In the following table, 8 crystals of space group P-3m1 that contain nitrogen are compared by their shear modulus, elastic constant C11 and lattice parameter a, each value calculated with PBEsol in the unnamed plane-wave code.

```
crystal	shear modulus (GPa)	C11 (GPa)	a (Å)
Sc5AlN6	159	437	3.12
LaGa2N3	38	224	3.26
CaMg2N2	77	222	3.53
ScAlInN3	134	408	3.11
LaAl2N3	73	241	3.13
Y2InN3	96	328	3.42
Hf2CN4	33	233	3.50
Ti2RuC2N	130	430	3.08
```

CaMg2N2 has the largest lattice parameter a in the table, 3.53 Å, and Ti2RuC2N the smallest lattice parameter a, 3.08 Å. Where the elastic constant C11 is higher, the lattice parameter a is mostly smaller. For Sc5AlN6 and ScAlInN3 the tendency does not hold. With 437 GPa, the elastic constant C11 of Sc5AlN6 is higher than the 408 GPa of ScAlInN3, yet its lattice parameter a, 3.12 Å, is larger than 3.11 Å. Taken on their own, the 3 crystals that contain aluminium give a mean lattice parameter a of 3.12 Å, against 3.36 Å for the rest.